In this section I turn to 19 point defects in crystals that contain phosphorus. Their outward shift of the neighbours and maximum gap near the Fermi level, as listed below, come from calculations with PBE that I carried out in VASP.

```json
[
  {"crystal": "Al3GaSb2P2", "crystal structure": "P-4m2", "defect": "Ga vacancy, cell of 31 atoms", "mean outward shift of neighbours (Å)": -0.4, "max. gap near the Fermi level (eV)": 0.310},
  {"crystal": "In3AsP2", "crystal structure": "I-4m2", "defect": "As vacancy, cell of 29 atoms", "mean outward shift of neighbours (Å)": -0.3, "max. gap near the Fermi level (eV)": 0.289},
  {"crystal": "Al4AsP3", "crystal structure": "Amm2", "defect": "P vacancy (site 1 of 2), cell of 31 atoms", "mean outward shift of neighbours (Å)": -0.1, "max. gap near the Fermi level (eV)": 0.696},
  {"crystal": "Al4InAs2P3", "crystal structure": "Cm", "defect": "P vacancy (site 3 of 3), cell of 29 atoms", "mean outward shift of neighbours (Å)": -0.1, "max. gap near the Fermi level (eV)": 0.505},
  {"crystal": "Ga3InAsP3", "crystal structure": "P3m1", "defect": "P-on-As antisite, cell of 32 atoms", "mean outward shift of neighbours (Å)": -0.1, "max. gap near the Fermi level (eV)": 0.604},
  {"crystal": "GaAlP2", "crystal structure": "Cm", "defect": "Al-on-Ga antisite (site 2 of 2), cell of 32 atoms", "mean outward shift of neighbours (Å)": 0.0, "max. gap near the Fermi level (eV)": 1.523},
  {"crystal": "Al5GaAs5P", "crystal structure": "Pm", "defect": "Ga-on-Al antisite (site 1 of 5), cell of 24 atoms", "mean outward shift of neighbours (Å)": 0.0, "max. gap near the Fermi level (eV)": 1.370},
  {"crystal": "AlGaInP3", "crystal structure": "P3m1", "defect": "Ga-on-Al antisite, cell of 24 atoms", "mean outward shift of neighbours (Å)": 0.0, "max. gap near the Fermi level (eV)": 0.965},
  {"crystal": "LiPS3", "crystal structure": "C2/m", "defect": "P-on-Li antisite, cell of 30 atoms", "mean outward shift of neighbours (Å)": 0.0, "max. gap near the Fermi level (eV)": 0.899},
  {"crystal": "B6P", "crystal structure": "R-3m", "defect": "P vacancy, cell of 27 atoms", "mean outward shift of neighbours (Å)": 0.0, "max. gap near the Fermi level (eV)": 0.366},
  {"crystal": "AlGa5P6", "crystal structure": "P3m1", "defect": "P-on-Ga antisite (site 2 of 5), cell of 36 atoms", "mean outward shift of neighbours (Å)": 0.0, "max. gap near the Fermi level (eV)": 0.447},
  {"crystal": "Al3GaAs2P2", "crystal structure": "Pm", "defect": "As-on-P antisite (next to 3 Al and 1 Ga), cell of 32 atoms", "mean outward shift of neighbours (Å)": 0.1, "max. gap near the Fermi level (eV)": 1.440},
  {"crystal": "Al3Ga2As2P3", "crystal structure": "Cm", "defect": "As-on-Al antisite (next to 4 P), cell of 30 atoms", "mean outward shift of neighbours (Å)": 0.1, "max. gap near the Fermi level (eV)": 0.554},
  {"crystal": "Al2In3As3P2", "crystal structure": "R3m", "defect": "In-on-Al antisite (next to 3 As and 1 P), cell of 30 atoms", "mean outward shift of neighbours (Å)": 0.1, "max. gap near the Fermi level (eV)": 0.274},
  {"crystal": "Al2In3P5", "crystal structure": "Imm2", "defect": "In-on-Al antisite, cell of 30 atoms", "mean outward shift of neighbours (Å)": 0.1, "max. gap near the Fermi level (eV)": 1.165},
  {"crystal": "LiPSe2", "crystal structure": "Cc", "defect": "Li-on-P antisite, +2.4% biaxial strain in the (100) plane, cell of 32 atoms", "mean outward shift of neighbours (Å)": 0.2, "max. gap near the Fermi level (eV)": 0.212},
  {"crystal": "B4SbP3", "crystal structure": "P-43m", "defect": "P-on-B antisite, cell of 32 atoms", "mean outward shift of neighbours (Å)": 0.3, "max. gap near the Fermi level (eV)": 0.217},
  {"crystal": "Al4PN3", "crystal structure": "Pm", "defect": "Al vacancy (site 4 of 4), +1.5% biaxial strain in the (001) plane, cell of 31 atoms", "mean outward shift of neighbours (Å)": 0.4, "max. gap near the Fermi level (eV)": 0.527},
  {"crystal": "MgCdPCl", "crystal structure": "I2_12_12_1", "defect": "Cd vacancy, cell of 31 atoms", "mean outward shift of neighbours (Å)": 0.9, "max. gap near the Fermi level (eV)": 1.365}
]
```

The maximum gap near the Fermi level ranges from 0.212 eV for the Li-on-P antisite in LiPSe2 to 1.523 eV for the Al-on-Ga antisite in GaAlP2. I have looked for a pattern linking outward shift of the neighbours and maximum gap near the Fermi level in these data and found none that is clear.